Computed densities for a set of crystals of space group R-3m

We compute the densities of 13 crystals of space group R-3m with r2SCAN, using VASP 6.6.1, and collect the results in the table below. The mean atomic mass column reflects the composition only and is not a result of the calculations.

\begin{tabular}{lrr}
\hline
crystal & mean atomic mass (u) & density (g/cm³) \\
\hline
RuW & 142 & 15.93 \\
NaAu4Sb2 & 151 & 10.98 \\
ZrHfN2 & 74 & 10.48 \\
AlAuO2 & 64 & 9.55 \\
Hg4SnS5 & 108 & 8.28 \\
Zr3Nb2N5 & 53 & 7.64 \\
SnPbTe2 & 145 & 7.17 \\
LiAuBr2 & 91 & 6.66 \\
Al4Ni2Rh & 47 & 5.79 \\
Li3Fe3PtO8 & 34 & 5.72 \\
Hf3SnS8 & 76 & 5.42 \\
ScAl2GeNO & 34 & 4.01 \\
Mg & 24 & 1.80 \\
\hline
\end{tabular}

- The table spans density values between 1.80 g/cm³, for Mg, and 15.93 g/cm³, for RuW.
- The density and the mean atomic mass follow a common trend: where the density is higher, the mean atomic mass is usually higher too.
- Compared with SnPbTe2, ZrHfN2 has a higher density (10.48 g/cm³ against 7.17 g/cm³), yet a lower mean atomic mass (74 u against 145 u), contrary to the trend.
- Although the atoms of SnPbTe2 are heavier, SnPbTe2 is the less dense of the two because they take up more room: its volume per atom is 33.6 Å³, against 11.8 Å³ for ZrHfN2. Density is the mean atomic mass divided by the volume per atom.